The table below lists the lattice parameter a and band gap of 9 crystals with the zinc-blende structure, all calculated with rev-vdW-DF2 in Quantum ESPRESSO 7.5.

```
crystal  a (Å)  band gap (eV)
SnSe     6.724           0.00
PbO      5.630           0.45
PbSe     6.842           0.51
SiC      4.379           1.39
AlN      4.397           3.32
GeTe     6.698           0.00
BAs      4.811           1.21
CdSe     6.154           0.35
GeSe     6.299           0.00
```

Taking the 4 crystals that contain selenium on their own, we find a mean band gap of 0.21 eV. For the remainder the mean is 1.27 eV. The band gap and the lattice parameter a broadly move in opposite directions: the crystals with a larger band gap are, for the most part, those with a smaller lattice parameter a. Compare PbSe with GeSe: PbSe has the larger band gap, 0.51 eV as against 0.00 eV, and yet its lattice parameter a (6.842 Å) is larger than that of GeSe (6.299 Å).